The table lists mean nearest-neighbour distance and minimum optical phonon frequency for 13 crystals that contain palladium, calculated with LDA in the unnamed plane-wave code.

```
crystal                mean nearest-neighbour distance (Å)  min. optical phonon at Γ (cm⁻¹)
TiPd (Pmma)                                          2.679                            75.66
LaPd2As2 (I4/mmm)                                    2.648                            35.20
PdSb2 (Pa-3)                                         2.655                            64.25
CoPdTe4 (P2/m)                                       2.532                            88.57
Na2PdC2 (P-3m1)                                      1.920                            93.18
NiCuPdSb (Pmmm)                                      2.627                            58.73
ThPdSn (half-Heusler)                                2.886                           135.01
Cs2PdC2 (P-3m1)                                      2.178                            27.04
K2PdC2 (P-3m1)                                       2.061                            55.87
PdPtSi2 (Pmc2_1)                                     2.406                            54.01
Cu3Au4PdSn4 (C2/m)                                   2.655                            17.92
Rb2PdC2 (P-3m1)                                      2.118                            39.64
InNiCuPd (Pmmm)                                      2.618                           111.52
```

No clear link between the minimum optical phonon frequency and the mean nearest-neighbour distance appears here. Of the crystals listed, ThPdSn has the highest minimum optical phonon frequency (135.01 cm⁻¹) and Cu3Au4PdSn4 the lowest minimum optical phonon frequency (17.92 cm⁻¹). Replacing one element by the next in its group lowers the minimum optical phonon frequency each time: Na2PdC2 93.18 cm⁻¹, K2PdC2 55.87 cm⁻¹, Rb2PdC2 39.64 cm⁻¹, Cs2PdC2 27.04 cm⁻¹. Whether every crystal listed here can be made is not settled by these calculations. Some are known only on paper.